Comparing volume per atom and density among crystals of space group P4/mmm

Here we look at 11 crystals of space group P4/mmm. Their volume per atom and density, as listed below, are results of calculations with LDA, performed in VASP. Only the mean atomic mass is not a calculated quantity here, as it follows from the formula.

| crystal | volume per atom (Å³) | density (g/cm³) | mean atomic mass (u) |
|---|---|---|---|
| LiMg | 18.73 | 1.4 | 16 |
| NaScTe2 | 25.49 | 5.3 | 81 |
| HfTaN2 | 10.69 | 15.0 | 97 |
| Be | 10.41 | 1.4 | 9 |
| FeSi2 | 11.97 | 5.2 | 37 |
| AuSb3 | 25.50 | 9.2 | 141 |
| TiHg | 17.41 | 11.8 | 124 |
| ZnBi | 22.35 | 10.2 | 137 |
| AsTe | 22.12 | 7.6 | 101 |
| BAs | 12.37 | 5.8 | 43 |
| TiRh | 14.09 | 8.9 | 75 |

Of the crystals in the table, AuSb3 has the largest volume per atom, 25.50 Å³, and Be has the smallest, 10.41 Å³. In most cases, a crystal whose mean atomic mass is higher also has a volume per atom that is larger. The tendency does not hold for every pair. Compare HfTaN2 and LiMg: HfTaN2 has the higher mean atomic mass (97 u against 16 u), while its volume per atom is smaller (10.69 Å³ against 18.73 Å³).